**Calculated work function and density of states near the Fermi level for a set of films with (111) faces**

The table lists 11 films with (111) faces. For each, the work function and density of states near the Fermi level come from rSCAN calculations run in GPAW 26.7.0. Before these calculations, the structures were relaxed with PBEsol, a different method.

```
crystal         crystal structure                     film  work function (eV)  DOS within 0.2 eV of the Fermi level (states/eV per atom)
Mg4Ge3Sn2(111)                  –  11 Å, Sn at the surface                4.11                                                       0.14
Al3Rh(111)             Cu3Au type                   17.7 Å                4.40                                                       0.25
Au(111)                       fcc                   14.2 Å                5.26                                                       0.27
NiSi2(111)                      –  12 Å, Si at the surface                4.71                                                       0.28
Ni2CuSi3(111)                   –  12 Å, Cu at the surface                4.24                                                       0.29
Cu3Au(111)             Cu3Au type                    8.6 Å                5.00                                                       0.29
Ga4Au3Sb2(111)                  –  10 Å, Sb at the surface                4.34                                                       0.32
Cd(111)                         –  13 Å, Cd at the surface                4.19                                                       0.35
Ga2Au(111)                      –  10 Å, Ga at the surface                4.44                                                       0.42
LiCd(111)                   Fd-3m                   15.3 Å                3.98                                                       0.44
Pd(111)                       fcc                   17.9 Å                5.34                                                       2.00
```

The density of states near the Fermi level is highest for Pd(111) (2.00 states/eV per atom) and lowest for Mg4Ge3Sn2(111) (0.14 states/eV per atom). The density of states near the Fermi level does not follow the work function in any clear way in this set.